**A table of computed density of states near the Fermi level and mean nearest-neighbour distance for crystals that contain antimony**

We report the density of states near the Fermi level and mean nearest-neighbour distance of 12 crystals that contain antimony. All values were computed with PBEsol in VASP 6.6.1.

```
crystal    structure  DOS within 0.2 eV of the Fermi level (states/eV per atom)  mean nearest-neighbour distance (Å)
Al3SbN2         P3m1                                                      0.169                                2.039
Ti4AlSbC2      P-6m2                                                      0.417                                2.305
Al2B3Sb5        Imm2                                                      0.046                                2.348
AlIn2Sb2N       P3m1                                                      0.216                                2.376
Ni3Sn2Sb2         Cm                                                      0.411                                2.569
Cd3SbP          Pmm2                                                      0.185                                2.712
Au2Sb         P4/nmm                                                      0.443                                2.817
AlSb       rock salt                                                      0.567                                2.849
WSb2          I4/mcm                                                      0.659                                2.858
EuAuSb      P6_3/mmc                                                      1.320                                2.914
Na2NdBiSb     P4/nmm                                                      1.132                                3.033
InAg2Sb       P4/mmm                                                      0.367                                3.061
```

At 3.061 Å, InAg2Sb shows the largest mean nearest-neighbour distance of the set. Al3SbN2 shows the smallest, with 2.039 Å. In most cases, the crystals with a larger mean nearest-neighbour distance also have a higher density of states near the Fermi level. The trend does not hold for Cd3SbP and Ti4AlSbC2. Cd3SbP has a mean nearest-neighbour distance of 2.712 Å, which is larger than the 2.305 Å of Ti4AlSbC2. Its density of states near the Fermi level of 0.185 states/eV per atom is still lower than the 0.417 states/eV per atom of Ti4AlSbC2. A similar mean nearest-neighbour distance does not imply a similar density of states near the Fermi level here. Na2NdBiSb and InAg2Sb have mean nearest-neighbour distances of 3.033 Å and 3.061 Å but densities of states near the Fermi level of 1.132 states/eV per atom and 0.367 states/eV per atom.